**Comparing mean nearest-neighbour distance and density in crystals that contain molybdenum**

The table below collects the mean nearest-neighbour distance and density for 12 crystals that contain molybdenum, computed with PET-OMat-S in UPET. Mean atomic mass is different: there is no calculation behind it, just the chemical formula.

```json
[
  {"crystal": "TaCo6Mo", "structure": "P-6m2", "mean nearest-neighbour distance (Å)": 2.4959, "density (g/cm³)": 11.157, "mean atomic mass (u)": 78.81},
  {"crystal": "NbCr2MoN4", "structure": "P3m1", "mean nearest-neighbour distance (Å)": 2.0930, "density (g/cm³)": 7.663, "mean atomic mass (u)": 43.61},
  {"crystal": "Hf2MoCN2", "structure": "P3m1", "mean nearest-neighbour distance (Å)": 2.1978, "density (g/cm³)": 11.942, "mean atomic mass (u)": 82.16},
  {"crystal": "CsFeMo2O8", "structure": "P-3m1", "mean nearest-neighbour distance (Å)": 1.9118, "density (g/cm³)": 3.640, "mean atomic mass (u)": 42.39},
  {"crystal": "MoN", "structure": "zinc blende", "mean nearest-neighbour distance (Å)": 2.0111, "density (g/cm³)": 7.290, "mean atomic mass (u)": 54.98},
  {"crystal": "RuMoCN", "structure": "P-6m2", "mean nearest-neighbour distance (Å)": 2.1484, "density (g/cm³)": 9.135, "mean atomic mass (u)": 55.76},
  {"crystal": "VCo2MoP4", "structure": "P-6m2", "mean nearest-neighbour distance (Å)": 2.3067, "density (g/cm³)": 6.215, "mean atomic mass (u)": 48.58},
  {"crystal": "MoSO", "structure": "half-Heusler", "mean nearest-neighbour distance (Å)": 2.4111, "density (g/cm³)": 5.541, "mean atomic mass (u)": 48.00},
  {"crystal": "W3MoO12", "structure": "P4", "mean nearest-neighbour distance (Å)": 1.8680, "density (g/cm³)": 6.141, "mean atomic mass (u)": 52.47},
  {"crystal": "TiMo4", "structure": "R-3m", "mean nearest-neighbour distance (Å)": 2.6740, "density (g/cm³)": 8.804, "mean atomic mass (u)": 86.33},
  {"crystal": "FeMo2", "structure": "Fmmm", "mean nearest-neighbour distance (Å)": 2.6028, "density (g/cm³)": 9.541, "mean atomic mass (u)": 82.58},
  {"crystal": "MnMoB4", "structure": "Pmmm", "mean nearest-neighbour distance (Å)": 1.9289, "density (g/cm³)": 6.496, "mean atomic mass (u)": 32.35}
]
```

As a rough rule in this table, a larger mean nearest-neighbour distance goes along with a higher mean atomic mass, with some exceptions. Not every pair fits. With 2.0930 Å, NbCr2MoN4 has a larger mean nearest-neighbour distance than W3MoO12 (1.8680 Å), and still its mean atomic mass of 43.61 u is lower than that of W3MoO12, 52.47 u. Of all the crystals here, TiMo4 gives the largest mean nearest-neighbour distance, 2.6740 Å, and W3MoO12 the smallest mean nearest-neighbour distance, 1.8680 Å.